For 12 crystals of space group I-4m2 that contain carbon, the volume per atom, minimum optical phonon frequency, band gap and formation energy were calculated with PBEsol using VASP, and the results are given below.

```
crystal	volume per atom (Å³)	min. optical phonon at Γ (cm⁻¹)	band gap (eV)	formation energy (eV/atom)
Zr2Mo2CN	14.097	128.0	0.000	-0.5597
Ta2Mo2CN	12.584	147.2	0.000	-0.5174
Sc2H2C	16.732	158.2	0.771	-0.2397
Lu2H2C	19.289	85.4	0.484	-0.1650
TiSi2C3	11.198	209.8	0.754	-0.1050
WMoC	12.155	131.9	0.000	-0.0928
La2H2C	25.160	-190.5	0.000	-0.0827
Si2GeC3	10.844	234.4	1.319	-0.0534
TaSi2C3	11.596	145.1	0.000	0.0789
Si3GeC2	13.116	120.0	0.000	0.1472
Si2SnC3	12.010	182.2	1.045	0.1643
In2H2C	18.200	-143.8	0.587	0.7104
```

The minimum optical phonon frequency ranges from −190.5 cm⁻¹ for La2H2C to 234.4 cm⁻¹ for Si2GeC3. Crystals with a larger volume per atom mostly have a lower minimum optical phonon frequency. The tendency does not hold for Sc2H2C and WMoC. Although the volume per atom of Sc2H2C is larger (16.732 Å³ against 12.155 Å³), its minimum optical phonon frequency is higher (158.2 cm⁻¹ against 131.9 cm⁻¹). The 4 crystals that contain hydrogen have a mean minimum optical phonon frequency of −22.7 cm⁻¹, while the others have one of 162.3 cm⁻¹.

PBEsol usually gives band gaps that are smaller than the measured values. Imaginary phonon frequencies are given as negative values in the table. Their presence indicates that this form of the structure is not stable.